**The defect formation energy and density of states near the Fermi level of point defects in crystals that contain scandium, as calculated**

The following table holds calculated values of the defect formation energy and density of states near the Fermi level for 10 point defects in crystals that contain scandium. The calculations were done with PBEsol in the unnamed code.

| crystal | crystal structure | defect | defect formation energy (eV) | DOS within 0.4 eV of the Fermi level (states/eV per atom) |
|---|---|---|---|---|
| Sc6In2O | Fm-3m | Sc vacancy, cell of 35 atoms | 1.45 | 1.0 |
| ScNi2 | cubic Laves | Sc-on-Ni antisite, cell of 24 atoms | 3.05 | 0.8 |
| LiSc2Co | Heusler | Sc vacancy, cell of 31 atoms | 1.92 | 0.8 |
| ScInCu | P6_3/mmc | Sc interstitial, cell of 37 atoms | 1.40 | 0.7 |
| ScAl2 | cubic Laves | Al-on-Sc antisite, cell of 24 atoms | 2.46 | 0.5 |
| ScAgSn | P-62m | Sc vacancy, cell of 26 atoms | 2.69 | 0.4 |
| Sc2AlSi2 | P4/mbm | Si-on-Sc antisite, cell of 30 atoms | 3.52 | 0.4 |
| ScAl3 | Cu3Au type | Sc vacancy, cell of 31 atoms | 2.57 | 0.3 |
| ThSc3As4 | Pm-3m | Sc vacancy, cell of 31 atoms | 4.23 | 0.2 |
| YSc4N5 | I4/mmm | Y vacancy, cell of 49 atoms | 8.73 | 0.2 |

A tendency can be seen for the defect formation energy to be lower where the density of states near the Fermi level is higher. Against this tendency, the Sc-on-Ni antisite in ScNi2 has a higher density of states near the Fermi level than the Al-on-Sc antisite in ScAl2 (0.8 states/eV per atom against 0.5 states/eV per atom) and still a higher defect formation energy (3.05 eV against 2.46 eV). The highest defect formation energy in the table is found for the Y vacancy in YSc4N5 (8.73 eV), and the lowest for the Sc interstitial in ScInCu (1.40 eV).

Neutral defects were assumed throughout, with energies referred to exchange of atoms with the pure elements.